**The maximum atomic spin moment and gap between filled and empty levels of point defects in crystals that contain oxygen**

Below you will find 10 point defects in crystals that contain oxygen. Their maximum atomic spin moment and gap between filled and empty levels were calculated with PBEsol, and CP2K was the program used. These calculations start from structures that had already been relaxed with r2SCAN.

```
crystal    crystal structure                                      defect  max. spin moment of an atom (μB)  gap between filled and empty levels (eV)
HfSnO4                Pmn2_1                                     12.5% N                              0.94                                      0.42
BiVO4                 I4_1/a    far pair of Cl dopants, cell of 24 atoms                              1.03                                      0.36
MgZnO2                  P3m1                  Cu-doped, cell of 36 atoms                              0.70                                      0.97
Nb2O5                   C2/c                  Cu-doped, cell of 42 atoms                              0.00                                      0.00
HfGeO4                I4_1/a                   P-doped, cell of 24 atoms                              0.61                                      0.52
Ba3Mn2O8                R-3m  Ba vacancy (6-fold site), cell of 25 atoms                              1.56                                      0.00
Li2ZrTeO6                 R3                  Nb-doped, cell of 40 atoms                              0.19                                      0.00
TiO2                  P2_1/c                Ti vacancy, cell of 23 atoms                              0.86                                      0.00
SrHfO3                  Cmcm                                     4.17% N                              0.83                                      0.48
LuScTa2O8                 P2                  Mo-doped, cell of 24 atoms                              0.91                                      0.27
```

It is worth checking whether maximum atomic spin moment and gap between filled and empty levels are related. For these crystals, no clear link can be seen.